Crystals of space group R3m that contain germanium, with density of states near the Fermi level and Fermi velocity

Listed: density of states near the Fermi level and Fermi velocity of 7 crystals of space group R3m that contain germanium, computed with r2SCAN in VASP.

```
crystal	DOS within 0.2 eV of the Fermi level (states/eV per atom)	mean Fermi velocity (×10⁵ m/s)
TiMoGe	0.851	3.495
GeSnPbC	0.411	8.388
VGe2Sb	0.760	2.463
NbGe2Sb	0.570	3.350
TaGe2Sb	0.534	3.647
GeSnPb2	0.206	7.054
CaSiGe	0.188	4.088
```

Of all entries, GeSnPbC has the highest Fermi velocity (8.388 ×10⁵ m/s) and VGe2Sb the lowest (2.463 ×10⁵ m/s). Where the Fermi velocity is higher, the density of states near the Fermi level is usually lower. Compare GeSnPbC (Fermi velocity 8.388 ×10⁵ m/s, density of states near the Fermi level 0.411 states/eV per atom) with CaSiGe (Fermi velocity 4.088 ×10⁵ m/s, density of states near the Fermi level 0.188 states/eV per atom). GeSnPbC has the higher Fermi velocity, yet the higher density of states near the Fermi level. A steady rise in Fermi velocity is seen as one element moves down its group: VGe2Sb 2.463 ×10⁵ m/s, NbGe2Sb 3.350 ×10⁵ m/s, TaGe2Sb 3.647 ×10⁵ m/s. A mean Fermi velocity of 3.153 ×10⁵ m/s is found for the 3 crystals that contain antimony, against 5.756 ×10⁵ m/s for the rest.